### Calculated mean nearest-neighbour distance and surface energy of films with (001) faces

For 10 films with (001) faces, the mean nearest-neighbour distance and surface energy were calculated with PET-OMat-S in UPET and are given below.

| crystal | crystal structure | film | mean nearest-neighbour distance (Å) | surface energy (J/m²) |
|---|---|---|---|---|
| TiCu(001) | P4/nmm | 17.5 Å | 2.590 | 2.38 |
| NiRuMo(001) | C2/m | 12.0 Å | 2.554 | 2.95 |
| PdSb2(001) | Pa-3 | 12.9 Å | 2.658 | 0.48 |
| InI(001) | Cmcm | 4.7 Å | 3.209 | 0.08 |
| W2Mo(001) | I4/mmm | 4.7 Å | 2.630 | 3.82 |
| BaMoS4(001) | I4_1/a | 16.2 Å | 2.365 | 0.12 |
| Ta6Mo(001) | C2/m | 7.2 Å | 2.734 | 2.70 |
| Cu(001) | fcc | 3.6 Å | 2.499 | 1.62 |
| Ti5Te4(001) | I4/m | 5.6 Å | 2.724 | 0.94 |
| VO2(001) | rutile | 5.6 Å | 1.835 | 1.23 |

The highest surface energy belongs to W2Mo(001) and the lowest surface energy to InI(001). The surface energy does not follow the mean nearest-neighbour distance in any clear way. Averaged over the 4 crystals that contain molybdenum, the surface energy is 2.40 J/m², against 1.12 J/m² for the rest. PdSb2(001) and W2Mo(001) are close in mean nearest-neighbour distance, at 2.658 Å and 2.630 Å, yet their surface energy differs markedly, 0.48 J/m² for PdSb2(001) and 3.82 J/m² for W2Mo(001).